Degree of spin polarisation near the Fermi level and density of states near the Fermi level of crystals of three elements

The following 11 crystals of three elements were calculated with PBE in Quantum ESPRESSO, and the table reports their degree of spin polarisation near the Fermi level and density of states near the Fermi level. Structural relaxation was carried out beforehand with PBEsol, and the resulting structures were used without further change. The mean atomic mass is not a calculated result but follows directly from the chemical formula.

```
crystal	structure	degree of spin polarisation (%)	mean atomic mass (u)	DOS within 0.2 eV of the Fermi level (states/eV per atom)
BiFeO3	R3c	56.7	62.56	0.588
LaFeO3	Imma	65.2	48.55	0.501
FeCoB2	P2_1/m	69.2	34.10	0.646
Mn6NiIr	P4/mmm	6.4	72.57	1.314
LiIrF6	R-3	100.0	39.14	0.794
Mn3Fe3Sn2	P-6m2	17.5	71.22	0.802
CrRuAs2	Pmc2_1	2.8	75.73	0.677
MnFeNi6	Fm-3m	36.5	57.87	0.730
Fe3Pd2Re3	Amm2	16.5	117.38	0.904
CrCoAs2	Pmc2_1	9.9	65.19	0.653
ZrVTe8	P422	18.5	116.30	0.372
```

The degree of spin polarisation near the Fermi level is highest for LiIrF6 and lowest for CrRuAs2, with values of 100.0 % and 2.8 % respectively. The mean atomic masses and degrees of spin polarisation near the Fermi level broadly run against each other: where the mean atomic mass is higher, the degree of spin polarisation near the Fermi level is mostly lower. One departure concerns ZrVTe8 and CrCoAs2. The mean atomic mass is 116.30 u for ZrVTe8 and 65.19 u for CrCoAs2, while the degree of spin polarisation near the Fermi level is 18.5 % and 9.9 % respectively, so the degree of spin polarisation near the Fermi level of ZrVTe8 is higher despite the higher mean atomic mass.